Here we have 8 crystals that contain gold, and for each one the table lists the Fermi velocity and volume per atom, which we calculated with LDA in SIESTA.

```json
[
  {"crystal": "NaAu (Fd-3m)", "mean Fermi velocity (×10⁵ m/s)": 8.0, "volume per atom (Å³)": 18.5},
  {"crystal": "LiScAuSn (F-43m)", "mean Fermi velocity (×10⁵ m/s)": 4.2, "volume per atom (Å³)": 17.5},
  {"crystal": "ScAu2 (I4/mmm)", "mean Fermi velocity (×10⁵ m/s)": 5.9, "volume per atom (Å³)": 17.1},
  {"crystal": "AlAu (CsCl type)", "mean Fermi velocity (×10⁵ m/s)": 11.1, "volume per atom (Å³)": 15.7},
  {"crystal": "LiAu3 (Cu3Au type)", "mean Fermi velocity (×10⁵ m/s)": 7.7, "volume per atom (Å³)": 15.4},
  {"crystal": "AuPt3 (Cmmm)", "mean Fermi velocity (×10⁵ m/s)": 4.0, "volume per atom (Å³)": 15.2},
  {"crystal": "AuPt3 (Cu3Au type)", "mean Fermi velocity (×10⁵ m/s)": 4.2, "volume per atom (Å³)": 15.1},
  {"crystal": "BeAu (CsCl type)", "mean Fermi velocity (×10⁵ m/s)": 13.4, "volume per atom (Å³)": 12.3}
]
```

So here the Fermi velocity doesn't follow the volume per atom in any obvious way. The volume per atom spans from 12.3 Å³ for BeAu up to 18.5 Å³ for NaAu.